**Table of band gap and ionisation energy for films that contain tin**

The table below lists the band gap and ionisation energy of 10 films that contain tin, all calculated with r2SCAN in VASP 6.6.1. All structures used here had first been relaxed with PBEsol.

```
crystal          crystal structure              film  band gap (eV)  ionisation energy (eV)
SnC(10-10)                  P6_3mc  12.3 Å, H-capped           1.81                    4.61
GeSn(0001)                    R-3m   7.1 Å, H-capped           0.39                    4.73
SiSn(11-20)                   P3m1   6.4 Å, H-capped           1.68                    4.87
Sn2TeS(010)                     Cm             4.3 Å           1.37                    4.97
Si3Sn2C(100)                  Imm2            11.2 Å           0.21                    4.80
SnPbSeS(11-20)                 R3m             4.2 Å           1.60                    4.88
Sn5Te4Se(11-20)               R-3m             4.4 Å           1.04                    4.73
NaSnN(11-20)                P6_3mc            10.0 Å           0.87                    3.58
MgSnCS(11-20)                  R3m             3.8 Å           1.14                    5.38
Cs2SnI6(111)                 Fm-3m             6.7 Å           0.88                    5.94
```

- Of the crystals in the table, Cs2SnI6(111) has the highest ionisation energy, at 5.94 eV, and NaSnN(11-20) has the lowest ionisation energy, at 3.58 eV.
- Knowing the ionisation energy of a crystal here tells us little about its band gap.
- Si3Sn2C(100) and SnPbSeS(11-20) have nearly the same ionisation energy (4.80 eV and 4.88 eV) but clearly different band gaps: 0.21 eV and 1.60 eV.